Listed below are 7 crystals of space group C2/c that contain selenium together with their density, maximum zone-centre phonon frequency without LO shift, band gap and lattice parameter c. Each value comes from a calculation with PBEsol in the unnamed code.

<table>
<tr><th>crystal</th><th>density (g/cm³)</th><th>max. phonon at Γ, no LO shift (cm⁻¹)</th><th>band gap (eV)</th><th>c (Å)</th></tr>
<tr><td>MgH2SeO5</td><td>3.180</td><td>3060</td><td>3.68</td><td>7.643</td></tr>
<tr><td>NaMgAlSe3</td><td>3.643</td><td>438</td><td>1.06</td><td>6.895</td></tr>
<tr><td>Pb3TeSe2</td><td>8.353</td><td>130</td><td>0.30</td><td>7.616</td></tr>
<tr><td>LaNbSe4</td><td>5.895</td><td>269</td><td>0.00</td><td>6.421</td></tr>
<tr><td>Ge3TeSe2</td><td>6.081</td><td>177</td><td>0.00</td><td>6.957</td></tr>
<tr><td>AlInSe2</td><td>4.949</td><td>406</td><td>0.00</td><td>6.169</td></tr>
<tr><td>Sn3TeSe2</td><td>6.377</td><td>133</td><td>0.00</td><td>7.432</td></tr>
</table>

The density ranges from 3.180 g/cm³ for MgH2SeO5 to 8.353 g/cm³ for Pb3TeSe2. Without exception, the crystal that comes first by density comes last by maximum zone-centre phonon frequency without LO shift, and so on down the list. The mean density is 6.937 g/cm³ for the 3 crystals that contain tellurium, and 4.417 g/cm³ for all the others. The series Ge3TeSe2 6.081 g/cm³, Sn3TeSe2 6.377 g/cm³, Pb3TeSe2 8.353 g/cm³ differs only in one element, taken further down the same group each time. Along it, the density increases steadily.